In this experiment 6 crystals that contain fluorine were calculated with PBE+D3(BJ) in VASP 6.6.1, and their refractive index and band gap are set out below. No relaxation was performed at this stage. The structures had already been relaxed with PBE. Mean atomic masses were obtained from the formulae rather than computed.

| crystal | structure | mean atomic mass (u) | long-wavelength refractive index | band gap (eV) |
|---|---|---|---|---|
| AlF3 | ReO3 type | 20.99 | 1.4 | 7.47 |
| AlF3 | R-3c | 20.99 | 1.4 | 7.53 |
| LiAgF2 | I-42d | 38.20 | 1.7 | 1.34 |
| LiAgF2 | R-3m | 38.20 | 1.9 | 1.87 |
| LiAgF2 | Pmn2_1 | 38.20 | 1.7 | 1.24 |
| InF3 | R-3c | 42.95 | 1.5 | 3.98 |

On the whole, the band gap is smaller where the refractive index is higher. An exception is LiAgF2 (R-3m): its refractive index is higher than that of LiAgF2 (Pmn2_1) (1.9 against 1.7), yet its band gap is larger (1.87 eV against 1.24 eV).

It is common for PBE+D3(BJ) to give band gaps below the measured values.